The table lists the outward shift of the neighbours, maximum shift of a host atom and density of states near the Fermi level of 9 point defects in crystals that contain selenium, calculated with r2SCAN+rVV10 in VASP.

```json
[
  {"crystal": "NbWMo2Se8", "crystal structure": "P-6m2", "defect": "W-on-Se antisite (site 4 of 4), cell of 36 atoms", "mean outward shift of neighbours (Å)": -0.2, "max. shift of a host atom (Å)": 0.217, "DOS within 0.4 eV of the Fermi level (states/eV per atom)": 0.350},
  {"crystal": "NbMoTeSe3", "crystal structure": "P3m1", "defect": "Mo-on-Nb antisite, cell of 24 atoms", "mean outward shift of neighbours (Å)": 0.0, "max. shift of a host atom (Å)": 0.106, "DOS within 0.4 eV of the Fermi level (states/eV per atom)": 0.352},
  {"crystal": "NbW3Se8", "crystal structure": "Pmm2", "defect": "Se vacancy (site 4 of 4), cell of 23 atoms", "mean outward shift of neighbours (Å)": -0.2, "max. shift of a host atom (Å)": 0.256, "DOS within 0.4 eV of the Fermi level (states/eV per atom)": 0.173},
  {"crystal": "PtSnSe4", "crystal structure": "P2/m", "defect": "Pt vacancy, cell of 23 atoms", "mean outward shift of neighbours (Å)": 0.1, "max. shift of a host atom (Å)": 0.637, "DOS within 0.4 eV of the Fermi level (states/eV per atom)": 0.243},
  {"crystal": "ScGeSbSe4", "crystal structure": "R3m", "defect": "Se vacancy (next to 3 Ge), cell of 27 atoms", "mean outward shift of neighbours (Å)": -0.1, "max. shift of a host atom (Å)": 0.132, "DOS within 0.4 eV of the Fermi level (states/eV per atom)": 0.344},
  {"crystal": "TiMo3Se4S4", "crystal structure": "Pmm2", "defect": "Mo vacancy (site 1 of 3), cell of 23 atoms", "mean outward shift of neighbours (Å)": 0.1, "max. shift of a host atom (Å)": 1.029, "DOS within 0.4 eV of the Fermi level (states/eV per atom)": 0.140},
  {"crystal": "ZrTiSe2S2", "crystal structure": "P-3m1", "defect": "Zr vacancy, cell of 23 atoms", "mean outward shift of neighbours (Å)": 0.0, "max. shift of a host atom (Å)": 0.020, "DOS within 0.4 eV of the Fermi level (states/eV per atom)": 0.439},
  {"crystal": "ZrMoTe2Se2", "crystal structure": "Pm", "defect": "Se-on-Te antisite (3-fold site), cell of 24 atoms", "mean outward shift of neighbours (Å)": 0.0, "max. shift of a host atom (Å)": 0.215, "DOS within 0.4 eV of the Fermi level (states/eV per atom)": 0.462},
  {"crystal": "TaWSe4", "crystal structure": "P-6m2", "defect": "Se-on-W antisite, cell of 24 atoms", "mean outward shift of neighbours (Å)": 0.1, "max. shift of a host atom (Å)": 0.168, "DOS within 0.4 eV of the Fermi level (states/eV per atom)": 0.469}
]
```

The largest maximum shift of a host atom in the table is found for the Mo vacancy in TiMo3Se4S4 (1.029 Å), the smallest for the Zr vacancy in ZrTiSe2S2 (0.020 Å). A tendency is seen for the density of states near the Fermi level to be lower where the maximum shift of a host atom is larger. Against this tendency, the density of states near the Fermi level of the Se-on-Te antisite in ZrMoTe2Se2 (0.462 states/eV per atom) is higher than that of the Mo-on-Nb antisite in NbMoTeSe3 (0.352 states/eV per atom), even though the maximum shift of a host atom of the Se-on-Te antisite in ZrMoTe2Se2 (0.215 Å) is larger than that of the Mo-on-Nb antisite in NbMoTeSe3 (0.106 Å).